# Computed ionisation energy and minimum direct gap of films with (001) faces

We calculated ionisation energy and minimum direct gap for 16 films with (001) faces with LDA in CP2K, and the results are collected in the table below. All structures used here come from an earlier relaxation with r2SCAN.

```
crystal	crystal structure	film	ionisation energy (eV)	minimum direct gap (eV)
NaMgF3(001)	Pnma	5.4 Å	8.10	5.5
CaMoO4(001)	I4_1/a	8.5 Å	7.75	3.3
CaTiO3(001)	Pnma	5.3 Å	6.28	3.0
ScGaO3(001)	Pnma	7.5 Å	6.92	2.8
TiO2(001)	C2/m	12.5 Å	7.21	2.7
CsAgCl2(001)	Cmcm	8.3 Å	5.61	2.4
NaIO4(001)	I4_1/a	11.4 Å	8.36	2.4
MgInBr3(001)	Pnma	15.1 Å	6.09	2.3
CaSe(001)	rock salt	14.7 Å	5.07	2.1
KNaTe(001)	Pnma	4.6 Å	3.46	1.9
Na3SbS4(001)	I-43m	10.7 Å	6.23	1.9
Na4ZnCdS4(001)	I222	16.3 Å	4.94	1.9
Cs2Se(001)	Pnma	21.4 Å	2.97	1.5
Ga2O3(001)	C2/m	22.6 Å	7.16	1.1
SiGe(001)	C2/c	9.6 Å, H-capped	4.27	0.5
YSc4N5(001)	I4/m	4.6 Å	3.57	0.5
```

In most cases a larger minimum direct gap goes along with a higher ionisation energy. The trend breaks for CsAgCl2(001) and Ga2O3(001). With 2.4 eV against 1.1 eV, the minimum direct gap of CsAgCl2(001) is larger, while its ionisation energy of 5.61 eV is lower than the 7.16 eV of Ga2O3(001). Another exception is CaTiO3(001) compared with NaIO4(001). CaTiO3(001) has the larger minimum direct gap (3.0 eV against 2.4 eV), yet its ionisation energy of 6.28 eV is lower than the 8.36 eV of NaIO4(001).